Using MACE-MPA-0+D3(BJ) as implemented in MACE 0.3.16, the density and elastic constant C44 were computed for 9 crystals that contain sulfur. The table summarizes these values.

```
crystal	structure	density (g/cm³)	C44 (GPa)
KLiS2	P6_3/mmc	2.1	4
Ge2SeS3	P3m1	4.3	9
CSO	R3m	1.4	2
CaSn3S4	Pm-3m	4.5	12
GaInSeS	P-6m2	4.7	10
SnS2	CdI2 type	4.6	13
WSeS	P6_3mc	8.4	19
VSnS4	P3m1	4.2	5
ZnSO4	F-43m	2.2	14
```

Crystals with a higher density tend to have a higher elastic constant C44 as well, although the relation is not strict. Not every pair follows this rule. With 4.7 g/cm³ against 2.2 g/cm³, GaInSeS has a higher density than ZnSO4, but its elastic constant C44 is lower: 10 GPa compared with 14 GPa. The values of elastic constant C44 span the interval between CSO, at 2 GPa, and WSeS, at 19 GPa.